Crystals that contain aluminium: mean nearest-neighbour distance, maximum atomic spin moment, density and formation energy

Collected below are 8 crystals that contain aluminium and their mean nearest-neighbour distance, maximum atomic spin moment, density and formation energy, each value the result of a PBE calculation in VASP 6.6.1.

\begin{tabular}{lrrrrr}
\hline
crystal & structure & mean nearest-neighbour distance (Å) & max. spin moment of an atom (μB) & density (g/cm³) & formation energy (eV/atom) \\
\hline
AlFe2W & Heusler & 2.53 & 0.533 & 10.7 & -0.2174 \\
La2AlRuO6 & R-3 & 2.03 & 0.719 & 7.0 & -2.6996 \\
AlCo2Ni & I4/mmm & 2.51 & 1.282 & 7.4 & -0.2474 \\
MnZnCrAl9 & P-6m2 & 2.60 & 1.587 & 3.6 & -0.0198 \\
Al5Co3Rh2 & P-6m2 & 2.58 & 1.945 & 6.1 & 0.0065 \\
KAl2MoF6 & Fm-3m & 2.33 & 2.504 & 2.7 & -1.8273 \\
Cr4AlAuS8 & F-43m & 2.35 & 2.910 & 4.5 & -0.7032 \\
LuAl2FeO6 & R32 & 1.93 & 3.948 & 6.5 & -2.6126 \\
\hline
\end{tabular}

By and large, the larger the mean nearest-neighbour distance, the higher the formation energy. Not every pair fits. With a mean nearest-neighbour distance of 2.03 Å, La2AlRuO6 is ahead of LuAl2FeO6 at 1.93 Å, but its formation energy of -2.6996 eV/atom is lower than the -2.6126 eV/atom of LuAl2FeO6. Looking at mean nearest-neighbour distance alone, MnZnCrAl9 leads with 2.60 Å, and LuAl2FeO6 trails with 1.93 Å. KAl2MoF6 and Cr4AlAuS8 have nearly the same mean nearest-neighbour distance, 2.33 Å and 2.35 Å, but clearly different formation energies: -1.8273 eV/atom and -0.7032 eV/atom.